For 10 crystals that contain gallium, the minimum direct gaps were calculated with HSE06 in PySCF 2.15.1 and are given in the table. All calculations use structures relaxed earlier with PBEsol. The mean atomic mass column follows directly from each formula.

\begin{tabular}{lrr}
\hline
crystal & minimum direct gap (eV) & mean atomic mass (u) \\
\hline
GaAlP2 (P3m1) & 2.4 & 39.7 \\
AlGaInP3 (P3m1) & 1.9 & 50.7 \\
GaInN2 (P3m1) & 1.3 & 53.1 \\
GaBAs2 (P-4m2) & 1.4 & 57.6 \\
Ga2AsP (P3m1) & 1.6 & 61.3 \\
GaAlAs2 (Pmc2\_1) & 1.8 & 61.6 \\
AlGaInAs3 (P3m1) & 0.8 & 72.7 \\
GaSb (wurtzite) & 0.6 & 95.7 \\
AlGaInSb3 (P3m1) & 0.4 & 96.1 \\
GaInSb2 (P-4m2) & 0.2 & 107.0 \\
\hline
\end{tabular}

Where the mean atomic mass is higher, the minimum direct gap is mostly smaller. GaAlAs2 and GaInN2 do not fit. The mean atomic mass is higher for GaAlAs2 (61.6 u against 53.1 u), while the minimum direct gap of GaAlAs2 is larger (1.8 eV against 1.3 eV). Of all entries, GaAlP2 has the largest minimum direct gap, at 2.4 eV, and GaInSb2 the smallest, at 0.2 eV.